Elastic constant C33, elastic constant C13, maximum zone-centre phonon frequency without LO shift and Young's modulus of crystals that contain cobalt

This data set holds 10 crystals that contain cobalt with their elastic constant C33, elastic constant C13, maximum zone-centre phonon frequency without LO shift and Young's modulus, all calculated with MACE-MPA-0 using MACE 0.3.16.

```
crystal	structure	C33 (GPa)	C13 (GPa)	max. phonon at Γ, no LO shift (cm⁻¹)	Young's modulus (GPa)
VCo3Si3Ge	R3	311	133.00	397.0	235
Nb3Co3SiGe2	P-6	302	178.52	391.3	207
Co2PtSi6	P-3m1	259	136.98	381.7	134
CoCuSi4	R-3m	159	119.67	298.3	73
Al2CoAg	P3m1	195	75.17	291.7	99
Mn2CoNi2	I4mm	260	150.52	253.7	225
Ta2NbCo9	P4/mmm	347	187.45	249.0	297
Fe2Co3Ni	P3m1	327	83.86	238.7	146
Co4Ni5Mo3	P4/mmm	297	155.19	224.5	235
Zr4CoAu	I422	190	94.18	208.4	68
```

Of all entries, Ta2NbCo9 had the highest elastic constant C13, at 187.45 GPa, and Al2CoAg the lowest, at 75.17 GPa. In most pairs of crystals, the one with the higher elastic constant C13 also had the higher Young's modulus. An example that did not follow was Nb3Co3SiGe2 against VCo3Si3Ge. The elastic constant C13 was 178.52 GPa for Nb3Co3SiGe2 and 133.00 GPa for VCo3Si3Ge, yet the Young's modulus of Nb3Co3SiGe2 (207 GPa) was lower than that of VCo3Si3Ge (235 GPa).